**Calculated work function and density of states near the Fermi level for films with (001) faces**

For this part of the report we calculated the work function and density of states near the Fermi level of 17 films with (001) faces using LDA in CP2K 2026.2, and the results are collected in the table. The structures we used were relaxed beforehand with a different method, PBEsol.

```
crystal        crystal structure    film  work function (eV)  DOS within 0.2 eV of the Fermi level (states/eV per atom)
FeB4(001)                   Pnnm   9.0 Å                 5.6                                                        0.3
CoNiSi4(001)                C2/m  19.3 Å                 5.2                                                        0.3
CrB(001)                    Cmcm   4.3 Å                 4.8                                                        0.8
V3Si4As2(001)               C222  19.3 Å                 4.7                                                        0.5
MoSi2(001)                I4/mmm   7.8 Å                 4.7                                                        0.5
FeGe(001)                  P2_13   4.6 Å                 4.6                                                        0.9
Mo(001)                      bcc   7.8 Å                 4.4                                                        1.4
TiSi2(001)                  Fddd   4.2 Å                 4.2                                                        0.8
Al3Cu2(001)                 Immm  13.9 Å                 4.2                                                        0.3
ZnAl2(001)                  Immm  16.9 Å                 4.1                                                        0.4
TiAl(001)                   C2/m   8.6 Å                 3.9                                                        0.9
LaTiGe2(001)                Cmcm  10.4 Å                 3.6                                                        1.0
LaMg2Ni(001)                Cmcm   4.1 Å                 3.3                                                        0.9
MgFe2O3(001)              I4/mmm   6.4 Å                 3.2                                                        0.8
NaHg(001)                   Cmcm  10.3 Å                 3.0                                                        0.3
TiN(001)               rock salt   4.2 Å                 3.0                                                        0.5
ZrN(001)               rock salt   4.6 Å                 3.0                                                        0.5
```

The 4 crystals that contain silicon have a mean work function of 4.7 eV, compared with 3.9 eV for the others. Comparing the work function with the density of states near the Fermi level does not show a clear pattern for these crystals.